# Results for crystals that contain zinc: maximum atomic spin moment and volume per atom

The table lists maximum atomic spin moment and volume per atom for 16 crystals that contain zinc, calculated with PBE in VASP. The mean atomic mass follows directly from the composition and is not a calculation result.

```
crystal       structure  max. spin moment of an atom (μB)  volume per atom (Å³)  mean atomic mass (u)
Zn2CdCoO4            Pm                               2.5                  13.3                    46
Zn5Fe8B4           Cmmm                               1.6                  10.4                    48
Ti3Zn2CrC         Fd-3m                               2.7                  13.9                    48
ZnFeCoSi          F-43m                               2.5                  12.0                    52
Zn2Al3Co8           R3c                               1.7                  12.0                    53
V2Zn9Al3          P-3m1                               0.0                  16.1                    55
Zn13Fe4Si4        F-43m                               0.0                  14.6                    56
CsZnFe12          Fm-3c                               2.6                  14.6                    62
La2Zn10Ni        I4/mmm                               0.0                  18.8                    76
Rb2V2Zn5Sb2        Cmcm                               0.5                  27.2                    77
La3ZnFe2Ni         Amm2                               2.0                  21.7                    93
MnZnTe2            P312                               4.1                  24.1                    94
Zn4Ni2Ir11C6       Pmmm                               0.6                  12.2                   112
Zn5Ni2Hg6         I-43m                               0.0                  17.6                   127
Mn7Zn6Pt15        P-3m1                               3.8                  15.0                   132
Nd2Zn3Tl3          Pmmm                               3.2                  25.0                   137
```

Of all entries, Rb2V2Zn5Sb2 shows the largest volume per atom (27.2 Å³) and Zn5Fe8B4 the smallest (10.4 Å³). Crystals with a larger volume per atom tend to have a higher mean atomic mass as well. The tendency does not hold for V2Zn9Al3 compared with Zn4Ni2Ir11C6. With volume per atom values of 16.1 Å³ and 12.2 Å³, their mean atomic masses are 55 u and 112 u, so the mean atomic mass of V2Zn9Al3 is lower. A second exception is Rb2V2Zn5Sb2 against Mn7Zn6Pt15: the volume per atom of Rb2V2Zn5Sb2 is larger (27.2 Å³ against 15.0 Å³), yet its mean atomic mass is lower (77 u against 132 u).